### Computed change in volume per atom and substitution energy of point defects in crystals that contain aluminium

Calculations with PBEsol in Quantum ESPRESSO 7.5 supplied the change in volume per atom and substitution energy shown here for 12 point defects in crystals that contain aluminium.

| crystal | crystal structure | defect | change in volume (%) | substitution energy (eV) |
|---|---|---|---|---|
| Al2PN | R-3m | Si-doped, cell of 28 atoms | 7.555 | 2.26 |
| AlGa2N3 | Cmc2_1 | Pb-doped, cell of 24 atoms | 5.745 | 6.24 |
| AlN | rock salt | As-doped, cell of 54 atoms | 4.271 | 8.41 |
| AlGaInN3 | P3m1 | Ge-doped, cell of 24 atoms | 1.469 | 3.18 |
| Al2InAs3 | P3m1 | Sn-doped, −1% biaxial strain in the (0001) plane, cell of 24 atoms | 1.326 | 1.47 |
| YAlIn2N4 | Pm | Pb-doped, cell of 32 atoms | 0.533 | 4.91 |
| TiAlRu2 | Heusler | Li-doped, cell of 32 atoms | 0.162 | 0.96 |
| AlRu | R-3m | Ge-doped, −1.5% biaxial strain in the (111) plane, cell of 32 atoms | 0.028 | 0.26 |
| LaAlO3 | R-3c | Sr-doped, cell of 40 atoms | -0.069 | 3.41 |
| ScAl2GaN4 | P3m1 | Si-doped, cell of 32 atoms | -0.387 | 1.66 |
| Be2AlGaIr4 | R-3m | Si-doped, cell of 32 atoms | -0.460 | -0.44 |
| BaAlSi | P-6m2 | Sr-doped, cell of 24 atoms | -1.205 | 0.03 |

- As a rule, though not always, the entries with a larger change in volume per atom also show a higher substitution energy.
- For Sn-doped Al2InAs3 (change in volume per atom 1.326 %, substitution energy 1.47 eV) and Sr-doped LaAlO3 (change in volume per atom -0.069 %, substitution energy 3.41 eV), the tendency fails: the larger change in volume per atom belongs to Sn-doped Al2InAs3, yet its substitution energy is lower.
- Si-doped Al2PN is another exception: its change in volume per atom is larger than that of Pb-doped YAlIn2N4 (7.555 % vs. 0.533 %), yet its substitution energy is lower (2.26 eV vs. 4.91 eV).
- Splitting the table, the 6 crystals that contain nitrogen average 4.44 eV in substitution energy, while the others average 0.95 eV.
- Among all entries, As-doped AlN shows the highest substitution energy (8.41 eV) and Si-doped Be2AlGaIr4 the lowest (-0.44 eV).

The defects are neutral, and their energies are for atoms exchanged with the pure elements.